## Formation energy and volume per atom for a set of crystals that contain zirconium

This table contains 8 crystals that contain zirconium together with their formation energy and volume per atom, each calculated with PBEsol as implemented in VASP 6.6.1.

```
crystal	structure	formation energy (eV/atom)	volume per atom (Å³)
Zr2TeS3	R-3m	-1.39	24.3
Zr2InN	P6_3/mmc	-1.24	17.1
CaZr4O8	R-3m	-3.15	15.1
ZrHfO2	P321	-2.80	12.4
Zr5HfC2N4	Pm	-1.67	12.1
ZrFeO3	R-3	-2.35	11.5
ZrTa2Nb2N5	I4/mmm	-1.30	10.8
ZrHfTi4N6	C2/m	-1.92	10.1
```

No clear relation between the formation energy and the volume per atom is apparent in this table. For the 3 crystals that contain hafnium, the mean volume per atom is 11.5 Å³. For the remaining crystals it is 15.8 Å³.